Change in volume per atom, distance to the site's neighbours and density of states near the Fermi level across point defects in crystals that contain aluminium

Here are change in volume per atom, distance to the site's neighbours and density of states near the Fermi level for 14 point defects in crystals that contain aluminium. None of these are measured. They were calculated with r2SCAN in VASP 6.6.1.

<table>
<tr><th>crystal</th><th>crystal structure</th><th>defect</th><th>change in volume (%)</th><th>mean distance to neighbours (Å)</th><th>DOS within 0.4 eV of the Fermi level (states/eV per atom)</th></tr>
<tr><td>AlW3C2</td><td>P6_3/mmc</td><td>16.7% Cr</td><td>-2.66</td><td>1.92</td><td>0.6</td></tr>
<tr><td>Hf2Al3Cu</td><td>R-3m</td><td>Pb-doped, cell of 24 atoms</td><td>2.41</td><td>2.74</td><td>0.6</td></tr>
<tr><td>AlCo</td><td>CsCl type</td><td>Pb-doped, cell of 32 atoms</td><td>3.14</td><td>2.54</td><td>0.6</td></tr>
<tr><td>AlNi</td><td>CsCl type</td><td>6.25% Ga</td><td>0.11</td><td>2.48</td><td>0.4</td></tr>
<tr><td>Al</td><td>fcc</td><td>Bi-doped, cell of 36 atoms</td><td>3.34</td><td>2.98</td><td>0.4</td></tr>
<tr><td>Al5Ag2</td><td>R-3m</td><td>20% Cd</td><td>5.29</td><td>2.97</td><td>0.3</td></tr>
<tr><td>Al2CoPt</td><td>P4/mmm</td><td>25% Pd</td><td>-0.25</td><td>2.77</td><td>0.3</td></tr>
<tr><td>Al2Cu</td><td>antifluorite</td><td>6.25% Ge</td><td>-0.20</td><td>2.48</td><td>0.3</td></tr>
<tr><td>AlIn5Sb4N2</td><td>Pm</td><td>20% Ge</td><td>-1.46</td><td>1.91</td><td>0.2</td></tr>
<tr><td>ZrHfAl4C5</td><td>R3m</td><td>B-doped, cell of 33 atoms</td><td>1.38</td><td>2.07</td><td>0.2</td></tr>
<tr><td>MgAlB4</td><td>Immm</td><td>Hg-doped, cell of 24 atoms</td><td>5.38</td><td>2.56</td><td>0.2</td></tr>
<tr><td>AlB2</td><td>P6/mmm</td><td>Ge-doped, cell of 24 atoms</td><td>3.01</td><td>2.46</td><td>0.1</td></tr>
<tr><td>AlBSbN</td><td>R3m</td><td>14.3% Zn</td><td>0.46</td><td>2.22</td><td>0.1</td></tr>
<tr><td>AlIn3PN3</td><td>P3m1</td><td>Ga-doped, cell of 32 atoms</td><td>-1.99</td><td>2.01</td><td>0.1</td></tr>
</table>

Compare distance to the site's neighbours and change in volume per atom. In most cases, the crystal with the larger distance to the site's neighbours also has the larger change in volume per atom. Compare Al2CoPt with 25% Pd with Ge-doped AlB2. Al2CoPt with 25% Pd has the larger distance to the site's neighbours: 2.77 Å against 2.46 Å. Its change in volume per atom is smaller, though: -0.25 % against 3.01 %. The same happens with Al2Cu with 6.25% Ge and B-doped ZrHfAl4C5. Here Al2Cu with 6.25% Ge has a larger distance to the site's neighbours of 2.48 Å, while B-doped ZrHfAl4C5 has 2.07 Å. Still, the change in volume per atom of Al2Cu with 6.25% Ge is smaller: -0.20 %, compared with 1.38 % for B-doped ZrHfAl4C5.